The minimum direct gap and effective electron mass below were calculated for 9 crystals that contain indium with PBE, using PySCF. Structural relaxation used a different method, PBEsol. Mean atomic masses are fixed by the formulas and need no calculation.

```
crystal    structure  minimum direct gap (eV)  mean atomic mass (u)  electron mass (mₑ)
ScInAg2O4      P-3m1                      1.6                  54.9                0.37
InB3N4         P-43m                      3.5                  25.4                0.87
ScInN2          P3m1                      1.5                  46.9                0.21
YGaInN3         P3m1                      1.4                  52.6                0.15
Sc5InN6         P2/m                      0.5                  35.3                0.27
ScAlInN3        P3m1                      2.3                  38.1                0.54
YAlInN3         P3m1                      2.0                  45.5                0.43
AlInAsP         Pmm2                      1.1                  61.9                0.11
Y3Al2InN6       P3m1                      1.4                  43.3                0.26
```

Crystals with a larger effective electron mass mostly have a larger minimum direct gap as well. Against this tendency, the effective electron mass of Sc5InN6 exceeds that of YGaInN3 (0.27 mₑ against 0.15 mₑ), while its minimum direct gap is smaller: 0.5 eV against 1.4 eV. The largest effective electron mass belongs to InB3N4 (0.87 mₑ), the smallest to AlInAsP (0.11 mₑ).